Below you find the densities of states near the Fermi level for 11 crystals of two elements. The numbers are calculated values. We used revTPSS in VASP. Before these calculations, the structures had been relaxed with r2SCAN. No calculation is behind the mean atomic mass. You can read it off the formula.

| crystal | DOS within 0.2 eV of the Fermi level (states/eV per atom) | mean atomic mass (u) |
|---|---|---|
| CuIr (P-1) | 1.23 | 127.9 |
| CsSb (P6_3/mmc) | 4.57 | 127.3 |
| InMo (P4/nmm) | 0.49 | 105.4 |
| PdRu (CsCl type) | 1.08 | 103.7 |
| GaAs (NiAs type) | 0.42 | 72.3 |
| MoN (P6_3/mmc) | 0.37 | 55.0 |
| NbN (Cm) | 0.36 | 53.5 |
| NbN (rock salt) | 0.43 | 53.5 |
| CaSi (Cmcm) | 0.44 | 34.1 |
| MgSi (Cmcm) | 0.36 | 26.2 |
| Si7C (Pm) | 0.07 | 26.1 |

Compare the mean atomic mass with the density of states near the Fermi level. On the whole, a higher mean atomic mass comes with a higher density of states near the Fermi level. MoN and CaSi break the pattern. MoN has the higher mean atomic mass, at 55.0 u against 34.1 u. Its density of states near the Fermi level, 0.37 states/eV per atom, is lower than the 0.44 states/eV per atom of CaSi.

The highest density of states near the Fermi level belongs to CsSb (4.57 states/eV per atom). The lowest density of states near the Fermi level belongs to Si7C (0.07 states/eV per atom). Here is a pair with almost the same mean atomic mass: CuIr at 127.9 u, CsSb at 127.3 u. The density of states near the Fermi level tells them apart. It is 1.23 states/eV per atom for CuIr and 4.57 states/eV per atom for CsSb.